## Crystals that contain iron: volume per atom, elastic constant C13 and formation energy

The volume per atom, elastic constant C13 and formation energy shown below were computed for 14 crystals that contain iron using PET-OMat-S in UPET 0.3.1.

| crystal | structure | volume per atom (Å³) | C13 (GPa) | formation energy (eV/atom) |
|---|---|---|---|---|
| Fe2PdPt | P4/mmm | 13.894 | 130.1 | −0.150 |
| Fe2NiIr | P4/mmm | 12.551 | 133.2 | 0.034 |
| FeCu3Si4 | R3 | 12.436 | 111.1 | 0.053 |
| MnFe5Co2Pt2 | P4/mmm | 12.420 | 177.3 | −0.048 |
| Mn2Fe2Ni3Pd | P4mm | 12.406 | 147.5 | −0.039 |
| Fe3CoNiPd | P4mm | 12.346 | 120.8 | 0.021 |
| Fe2Co4AgSi | R-3m | 11.839 | 105.9 | −0.053 |
| LiFe6Si4 | R-3m | 11.817 | 93.8 | −0.338 |
| Fe2Ni2Ru | I4mm | 11.787 | 143.9 | 0.055 |
| Fe3Co7 | P3m1 | 10.780 | 20.4 | 0.047 |
| MnFe2Co | R-3m | 10.502 | −11.6 | 0.066 |
| Mn2Fe3Co | P3m1 | 10.324 | 69.6 | 0.039 |
| MnFe2Co | P-6m2 | 10.253 | 106.7 | 0.044 |
| FeBC | P6_3mc | 7.775 | −0.9 | 0.070 |

Of all entries, MnFe5Co2Pt2 shows the highest elastic constant C13 and MnFe2Co (R-3m) the lowest. In most cases, a crystal with a higher elastic constant C13 than another also has a larger volume per atom. Among the departures from this tendency is Fe2Ni2Ru. Its elastic constant C13 of 143.9 GPa exceeds the 111.1 GPa of FeCu3Si4, whereas its volume per atom (11.787 Å³) is smaller than the 12.436 Å³ found for FeCu3Si4. The 4 crystals that contain nickel have a mean elastic constant C13 of 136.3 GPa, compared with 80.2 GPa for the rest.